## Results for crystals with the rock-salt structure: Young's modulus, elastic constant C44, density and Poisson's ratio

VASP 6.6.1 was used with PBEsol to calculate the Young's modulus, elastic constant C44, density and Poisson's ratio of 12 crystals with the rock-salt structure. The table gives the results.

```
crystal  Young's modulus (GPa)  C44 (GPa)  density (g/cm³)  Poisson's ratio
PtS                      99.96      13.67            12.26            0.407
PbO                     104.25      29.24            10.84            0.328
EuS                     109.32      30.52             6.55            0.208
CoS                     123.17      21.92             6.23            0.384
SrO                     148.29      54.74             5.09            0.237
SrTe                     54.25      14.74             4.94            0.246
SrSe                     72.18      21.34             4.63            0.235
ScN                     395.26     169.64             4.38            0.191
SrS                      85.31      26.09             3.72            0.233
LiBr                     47.04      19.94             3.64            0.230
CsH                      18.17       5.41             3.62            0.205
RbBr                     17.90       3.98             3.42            0.287
```

ScN has the highest elastic constant C44 in the table, at 169.64 GPa. RbBr has the lowest, at 3.98 GPa. Where the Young's modulus is higher, the elastic constant C44 is mostly higher too. Check PtS and SrSe for yourself. PtS has the higher Young's modulus (99.96 GPa, against 72.18 GPa for SrSe), yet its elastic constant C44 (13.67 GPa) is lower than that of SrSe (21.34 GPa).